Listed here are 6 crystals that contain palladium with their density and minimum direct gap, as calculated with PBEsol in VASP 6.6.1.

\begin{tabular}{lrrr}
\hline
crystal & structure & density (g/cm³) & minimum direct gap (eV) \\
\hline
LuPdSb & half-Heusler & 10.044 & 0.71 \\
Cs4NiPdBi4 & C2/m & 6.586 & 0.28 \\
PdP2 & Pa-3 & 6.054 & 0.76 \\
Na2PdBr3Cl & Amm2 & 3.836 & 0.78 \\
Rb2Pd3Se4 & Fddd & 5.646 & 0.96 \\
MgPdF6 & R-3 & 4.206 & 1.89 \\
\hline
\end{tabular}

I see a general tendency for the density to be lower in crystals whose minimum direct gap is larger. Compare LuPdSb and Cs4NiPdBi4. Although the minimum direct gap of LuPdSb (0.71 eV) is larger than that of Cs4NiPdBi4 (0.28 eV), the density of LuPdSb (10.044 g/cm³) is higher than that of Cs4NiPdBi4 (6.586 g/cm³). Of the crystals listed, LuPdSb has the highest density, 10.044 g/cm³, and Na2PdBr3Cl the lowest, 3.836 g/cm³.